Density and mean nearest-neighbour distance of selected crystals that contain zinc

For 12 crystals that contain zinc, the density and mean nearest-neighbour distance given below were computed with LAMMPS at the Stillinger-Weber level. The mean atomic mass requires no calculation and is obtained from the chemical formula.

```
crystal             density (g/cm³)  mean atomic mass (u)  mean nearest-neighbour distance (Å)
Zn2Cd2SeS3 (Pm)                 4.8                    66                                2.420
ZnCd3S4 (Pm)                    4.7                    66                                2.444
ZnCd3SeS3 (Ima2)                4.9                    72                                2.456
Zn4CdSe5 (R3m)                  5.4                    77                                2.465
Zn4TeSe3 (Cm)                   5.3                    78                                2.481
Zn3CdHg2Se3S3 (Cm)              6.1                    87                                2.465
Zn3CdTe3S (Pmm2)                5.5                    90                                2.538
ZnCdHg4S6 (Cm)                  6.7                    98                                2.457
Zn3CdHg2Se6 (Cm)                6.5                    99                                2.506
ZnCd4Te5 (Imm2)                 5.8                   115                                2.740
Zn2Hg2Te3S (Pmm2)               6.9                   118                                2.559
HgZnTe2 (Cm)                    7.0                   130                                2.682
```

Crystals with a larger mean nearest-neighbour distance tend to have a higher mean atomic mass. This tendency is not without exceptions. Although Zn4TeSe3 has the larger mean nearest-neighbour distance (2.481 Å against 2.457 Å for ZnCdHg4S6), its mean atomic mass of 78 u is lower than that of ZnCdHg4S6, 98 u. The comparison of ZnCd3SeS3 with ZnCdHg4S6 is instructive: the mean nearest-neighbour distance is practically equal (2.456 Å versus 2.457 Å), while the mean atomic mass differs clearly (72 u versus 98 u).